The table below lists the electron affinity, ionisation energy and minimum direct gap of 8 films with (100) faces that contain nitrogen, all calculated with PBE in SIESTA.

| crystal | crystal structure | film | electron affinity (eV) | ionisation energy (eV) | minimum direct gap (eV) |
|---|---|---|---|---|---|
| Si2CN4(100) | Aea2 | 5.5 Å | 2.90 | 6.4 | 3.54 |
| LiSiNO(100) | Pca2_1 | 13.1 Å | 2.36 | 6.0 | 3.71 |
| AlB2N3(100) | I-4m2 | 5.4 Å | 3.66 | 5.8 | 2.84 |
| Al4N3F3(100) | C2 | 8.2 Å | 2.48 | 4.9 | 2.49 |
| La2Si3N4O3(100) | P-42_1m | 7.8 Å | 1.89 | 3.7 | 1.84 |
| YAl3N4(100) | C2/m | 19.8 Å | 2.45 | 3.6 | 1.31 |
| Sc2Al3GaN6(100) | C2/m | 13.6 Å | 2.65 | 3.5 | 0.87 |
| YSc5N6(100) | C2/m | 9.7 Å | 2.59 | 3.0 | 0.69 |

The electron affinity is largest for AlB2N3(100) and smallest for La2Si3N4O3(100), at 3.66 eV and 1.89 eV respectively. Across these crystals, the ionisation energy and the electron affinity do not appear to be related in any obvious way.